The bulk modulus and band gap given here for 10 crystals that contain molybdenum are calculated values (LDA, CP2K 2026.2).

```
crystal      structure  bulk modulus (GPa)  band gap (eV)
Mo2Te3Se         P-6m2                  47          0.290
MoC        zinc blende                 271          0.000
MoSiGe            I4mm                 204          0.000
MoGeO4            Cmmm                 270          0.000
InMo         CsCl type                 179          0.000
Mo2Te3Se         P-3m1                  47          0.401
Mo2TeSeS2          R3m                  62          0.345
MoSnSe4           P2/m                  50          0.000
MoTeSe             R3m                  50          0.569
Mo4Te7Se          P3m1                  45          0.357
```

Crystals with a higher bulk modulus tend to have a smaller band gap, although not without exception. An exception is MoTeSe: its bulk modulus is higher than that of Mo2Te3Se (P-6m2) (50 GPa against 47 GPa), yet its band gap is larger (0.569 eV against 0.290 eV).